# Data for crystals that contain lead: calculated band gaps

This table collects calculated band gaps for 12 crystals that contain lead. The method throughout is PBEsol+U, and the program is VASP. All structures were first relaxed with r2SCAN. Only then were the listed properties calculated, with a different method. The mean atomic mass needs no calculation of this kind, since it is fixed by the formula of each crystal.

\begin{tabular}{lrrr}
\hline
crystal & structure & mean atomic mass (u) & band gap (eV) \\
\hline
BaHf2PbO6 & P4/mmm & 79.75 & 3.35 \\
BaGe2PbO6 & P4/mmm & 58.58 & 0.00 \\
TiPbBi2O6 & Pmm2 & 76.90 & 1.38 \\
ZrPbBi2O6 & Pmm2 & 81.24 & 0.90 \\
RuPbBi2O6 & Pmm2 & 82.22 & 0.00 \\
ZrTi2Pb3O9 & Pmm2 & 63.50 & 2.36 \\
Si2GePbO8 & P3m1 & 38.67 & 0.90 \\
ZrHf2Pb3O9 & Pmm2 & 80.92 & 2.13 \\
TiSnPb2O6 & Fm-3m & 67.70 & 2.56 \\
PbTiO3 & Amm2 & 60.61 & 2.42 \\
SiPbO3 & Amm2 & 56.66 & 1.35 \\
HfPbBi2O6 & Pmm2 & 89.96 & 0.84 \\
\hline
\end{tabular}

Knowing the mean atomic mass of a crystal here tells one little about its band gap. A mean band gap of 0.78 eV is found for the 4 crystals that contain bismuth, against 1.88 eV for all other crystals in the table. The band gap falls at every step along TiPbBi2O6 1.38 eV, ZrPbBi2O6 0.90 eV, HfPbBi2O6 0.84 eV. In this series one element is replaced by the next one down its group, and nothing else changes. The mean atomic mass hardly differs between BaHf2PbO6 and ZrPbBi2O6, at 79.75 u and 81.24 u. Their band gaps, 3.35 eV and 0.90 eV, differ clearly.